Worked example on crystals of space group I4/mcm that contain oxygen: maximum zone-centre phonon frequency without LO shift, density, minimum optical phonon frequency and lattice parameter a

The table below listed the maximum zone-centre phonon frequency without LO shift, density, minimum optical phonon frequency and lattice parameter a of 8 crystals of space group I4/mcm that contain oxygen, all calculated with MACE-MPA-0+D3(BJ) in MACE 0.3.16.

```
crystal  max. phonon at Γ, no LO shift (cm⁻¹)  density (g/cm³)  min. optical phonon at Γ (cm⁻¹)   a (Å)
ScAlO3                                 907.06            4.257                           -294.9  5.1160
CaZrO3                                 809.82            4.434                           -175.3  5.6918
SrTiO3                                 824.70            5.077                            -70.5  5.5264
ScGaO3                                 858.73            5.187                           -323.4  5.3319
ScInO3                                 946.16            5.337                           -328.6  5.7573
LaScO3                                 729.15            5.866                           -162.1  5.6800
LuScO3                                 914.14            6.761                           -341.9  5.7260
LuYO3                                  836.74            7.576                           -278.4  5.7714
```

The largest lattice parameter a in the table belonged to LuYO3, at 5.7714 Å, while ScAlO3 had the smallest lattice parameter a, at 5.1160 Å. When the crystals were compared by lattice parameter a and by density, a larger lattice parameter a was mostly matched by a higher density. Comparing CaZrO3 with ScGaO3 gave a counterexample. The lattice parameter a of CaZrO3, 5.6918 Å, was larger than that of ScGaO3, 5.3319 Å, whereas its density, 4.434 g/cm³, was lower than the 5.187 g/cm³ found for ScGaO3. For ScInO3 and LuYO3, the lattice parameter a hardly differed (5.7573 Å against 5.7714 Å), yet the density was 5.337 g/cm³ for the first and 7.576 g/cm³ for the second.

The negative entries in the table were imaginary frequencies written as negative numbers. They showed that the structure was not stable in this form.